Crystals that contain mercury and their calculated volume per atom, Debye temperature and formation energy

The following table presents calculated values of the volume per atom, Debye temperature and formation energy for 12 crystals that contain mercury. The calculations were performed in SevenNet 0.13.0 with SevenNet-l3i5.

```
crystal       structure  volume per atom (Å³)  elastic Debye temperature (K)  formation energy (eV/atom)
MgZn4HgO6            Cm                  13.3                         315.89                      −1.387
MgZn2Cd2HgO6         Cm                  14.8                         272.02                      −1.251
ZnCdHgS3           Imm2                  24.4                         205.40                      −0.516
Cd2HgSe2S         I-4m2                  29.0                         169.42                      −0.490
Cd4Hg2TeSe5        P3m1                  31.3                         150.01                      −0.462
Cd3HgTe2S2           Cm                  31.2                         154.60                      −0.407
ZnHgTeSe           P3m1                  30.1                         158.84                      −0.361
GaCuHg2S4          Ama2                  22.8                         213.75                      −0.342
CdHg4Te4Se          I-4                  35.6                         132.76                      −0.235
CdHg4Te5          I-4m2                  36.8                         131.65                      −0.233
Hg3TeSe2           Imm2                  32.9                         131.93                      −0.191
Hg4TeSe3           Cmmm                  25.7                         141.13                      −0.043
```

The Debye temperature ranges from 131.65 K for CdHg4Te5 to 315.89 K for MgZn4HgO6. A tendency can be observed for the volume per atom to be smaller in crystals whose Debye temperature is higher, though not without exceptions. Cd3HgTe2S2 departs from this tendency: its Debye temperature is higher than that of Hg4TeSe3 (154.60 K against 141.13 K), yet its volume per atom is larger (31.2 Å³ against 25.7 Å³). The 7 crystals that contain tellurium have a mean Debye temperature of 142.99 K, against 235.30 K for the remaining crystals.